# Computed maximum shift of a host atom, outward shift of the neighbours and defect formation energy of selected hafnium vacancies

We calculated the maximum shift of a host atom, outward shift of the neighbours and defect formation energy of 7 hafnium vacancies with r2SCAN, using VASP. The results are collected in the table.

| crystal | crystal structure | defect | max. shift of a host atom (Å) | mean outward shift of neighbours (Å) | defect formation energy (eV) |
|---|---|---|---|---|---|
| ZrHfMo2Si2 | Pmc2_1 | Hf vacancy, cell of 23 atoms | 0.13 | -0.05 | 4.148 |
| HfTiN2 | Pmmn | Hf vacancy, cell of 31 atoms | 0.10 | 0.06 | 2.651 |
| HfTi2N3 | I4/mmm | Hf vacancy, cell of 29 atoms | 0.14 | 0.09 | 2.858 |
| Hf2CN | P2/m | Hf vacancy (site 1 of 4), cell of 23 atoms | 0.13 | 0.11 | 5.101 |
| ZrHfO4 | Pc | Hf vacancy, cell of 23 atoms | 0.91 | 0.21 | 17.109 |
| HfGeO4 | I4_1/a | Hf vacancy, cell of 23 atoms | 0.75 | 0.32 | 16.987 |
| ZrHf2TiO8 | I-42m | Hf vacancy, cell of 23 atoms | 0.81 | 0.34 | 16.613 |

- The defect formation energy ranges from 2.651 eV for the Hf vacancy in HfTiN2 to 17.109 eV for the Hf vacancy in ZrHfO4.
- As a rule, the defect formation energy is higher where the maximum shift of a host atom is larger, though the rule is not strict.
- The tendency does not hold for the Hf vacancy in HfTi2N3 and the Hf vacancy in Hf2CN. With 0.14 Å against 0.13 Å, the Hf vacancy in HfTi2N3 has the larger maximum shift of a host atom, but with 2.858 eV against 5.101 eV, its defect formation energy is lower.
- The 3 crystals that contain oxygen have a mean defect formation energy of 16.903 eV. For the others, the mean is 3.689 eV.